Listed below are mean nearest-neighbour distance, formation energy and density of 9 crystals of space group R3m. All values were calculated with PBE using SIESTA.

| crystal | mean nearest-neighbour distance (Å) | formation energy (eV/atom) | density (g/cm³) |
|---|---|---|---|
| CoCu4AgSn2 | 2.610 | 0.14 | 8.99 |
| TaCo3CuW | 2.483 | 0.03 | 13.30 |
| V2MnCoSb2 | 2.481 | −0.09 | 7.65 |
| In2B5P7 | 2.073 | −0.13 | 3.83 |
| AlGa5InSb7 | 2.712 | −0.16 | 5.09 |
| GaIn3As4 | 2.621 | −0.27 | 5.17 |
| Zn3HgTe4 | 2.732 | −0.29 | 5.81 |
| NaAuBrCl | 2.699 | −0.86 | 4.48 |
| NaCuBrCl | 2.710 | −1.00 | 3.83 |

- Averaged over the 3 crystals that contain cobalt, the density is 9.98 g/cm³, against 4.70 g/cm³ for the rest.
- Density and formation energy tend to rise together in this table.
- An exception is Zn3HgTe4. Its density, 5.81 g/cm³, is higher than that of In2B5P7, 3.83 g/cm³, but its formation energy, −0.29 eV/atom, is lower than the −0.13 eV/atom of In2B5P7.